We use SIESTA to calculate, with AM05, the densities of states near the Fermi level of 16 crystals of three elements. The table collects the results. The calculations start from crystal structures that r2SCAN has already relaxed. The formula gives the mean atomic mass directly, independent of the calculations.

```
crystal,structure,DOS within 0.2 eV of the Fermi level (states/eV per atom),mean atomic mass (u)
In4CuAg,I422,0.39,105.12
CaBAs,C2/m,0.74,41.94
TaNbN2,Imm2,0.08,75.47
HfTiN,Cmmm,0.45,80.12
AlNi5As,P4/mmm,0.21,56.48
Zr2InN,P6_3/mmc,0.41,77.82
FePdO2,R-3m,1.11,48.57
VWSi4,C2/m,0.32,57.85
InWO4,Cmmm,0.21,60.44
Zr2Hf3N5,C2/m,0.32,78.80
NbAl6W,C2/m,0.43,54.83
TiTaAl6,Cmmm,0.29,48.84
TiWO4,I-4m2,0.32,49.28
Ni5SiAs,P4/mmm,0.58,56.64
Nb3CN2,Immm,0.37,53.12
Al3CuPt,P3m1,0.20,67.91
```

The mean atomic mass does not follow the density of states near the Fermi level in any clear way across these crystals. Of all entries, FePdO2 shows the highest density of states near the Fermi level (1.11 states/eV per atom), while TaNbN2 shows the lowest density of states near the Fermi level (0.08 states/eV per atom).